**Calculated band gaps of crystals of space group Fm-3m that contain hydrogen**

Consider the 6 crystals of space group Fm-3m that contain hydrogen in the table below, whose band gaps have been obtained from G0W0@PBE calculations run in VASP 6.6.1. Before these calculations, the structures were relaxed with PBEsol, a different method. The mean atomic mass is fixed by the formula, so it is not among the calculated results.

| crystal | mean atomic mass (u) | band gap (eV) |
|---|---|---|
| Rb2MgZnH6 | 27 | 1.8 |
| Ba2RuH6 | 42 | 3.0 |
| Sr2RuH6 | 31 | 3.6 |
| Ca2RuH6 | 21 | 3.9 |
| Mg2RuH6 | 17 | 4.3 |
| Na2LiAlH6 | 9 | 4.9 |

The band gap is largest for Na2LiAlH6, at 4.9 eV, and smallest for Rb2MgZnH6, at 1.8 eV. As a rule, though not without exceptions, a larger band gap goes together with a lower mean atomic mass in this table. One exception is Ba2RuH6 compared with Rb2MgZnH6. Its band gap of 3.0 eV exceeds the 1.8 eV of Rb2MgZnH6, while its mean atomic mass of 42 u is higher than the 27 u of Rb2MgZnH6.